## Computed Grüneisen parameter, effective electron mass and entropy at 298 K for crystals that contain sulfur

Using PBEsol in Quantum ESPRESSO 7.5, we calculated the Grüneisen parameter, effective electron mass and entropy at 298 K of 6 crystals that contain sulfur, and the results are listed below.

<table>
<tr><th>crystal</th><th>structure</th><th>Grüneisen parameter at 300 K</th><th>electron mass (mₑ)</th><th>entropy at 298 K (J/(K·mol of atoms))</th></tr>
<tr><td>BaS</td><td>rock salt</td><td>1.44</td><td>0.41</td><td>39</td></tr>
<tr><td>RbYS2</td><td>R-3m</td><td>1.36</td><td>0.53</td><td>34</td></tr>
<tr><td>KYS2</td><td>R-3m</td><td>1.37</td><td>0.54</td><td>32</td></tr>
<tr><td>SiS2</td><td>P3_221</td><td>0.73</td><td>0.52</td><td>26</td></tr>
<tr><td>Cd2TeS</td><td>Cm</td><td>0.36</td><td>0.06</td><td>43</td></tr>
<tr><td>Na4SeS</td><td>P4/mmm</td><td>1.34</td><td>0.25</td><td>35</td></tr>
</table>

A higher entropy at 298 K mostly comes with a smaller effective electron mass in this table, though not in every case. Exceptions exist. Take BaS: its entropy at 298 K, 39 J/(K·mol of atoms), is higher than that of Na4SeS, 35 J/(K·mol of atoms). Yet its effective electron mass, 0.41 mₑ, is larger than that of Na4SeS, 0.25 mₑ. Of all entries, KYS2 has the largest effective electron mass at 0.54 mₑ, and Cd2TeS has the smallest effective electron mass at 0.06 mₑ.